Crystals that contain calcium and their volumes per atom

For 12 crystals that contain calcium, volumes per atom were calculated with VASP 6.6.1 at the PBE+U level, and the results are collected below. As for the mean atomic mass, it is given by the formula rather than computed.

```
crystal               mean atomic mass (u)  volume per atom (Å³)
CaCo2B2O6 (I4cm)                        25                  11.1
Ca2CoSn2O7 (P-42_1m)                    41                  16.3
SrCaZr2O6 (P4/mmm)                      41                  14.4
Ca2NiSi2O7 (P-42_1m)                    26                  13.1
CaCrO3 (Pnma)                           28                  10.9
CaMgCr4O8 (Pmmn)                        29                  11.7
Ba2CaMoO6 (Fm-3m)                       51                  15.3
Ca2VMnO6 (I4/mmm)                       28                  11.4
Ca3HoMn4O12 (Pm)                        35                  11.0
SrCa3V2O9 (P-3m1)                       30                  14.1
BaCaCr4O8 (Cmc2_1)                      37                  13.7
Na2CaV2O7 (I4/mmm)                      25                  11.9
```

Among these crystals, Ca2CoSn2O7 has the largest volume per atom (16.3 Å³) and CaCrO3 the smallest (10.9 Å³). In general, the mean atomic mass is higher where the volume per atom is larger, with some exceptions. For Ca2NiSi2O7 and Ca3HoMn4O12, things go the other way: Ca2NiSi2O7 leads in volume per atom with 13.1 Å³ against 11.0 Å³, but its mean atomic mass is lower, at 26 u compared with 35 u. Calculations of this kind do not show whether all of these crystals can be made, and some exist only on paper.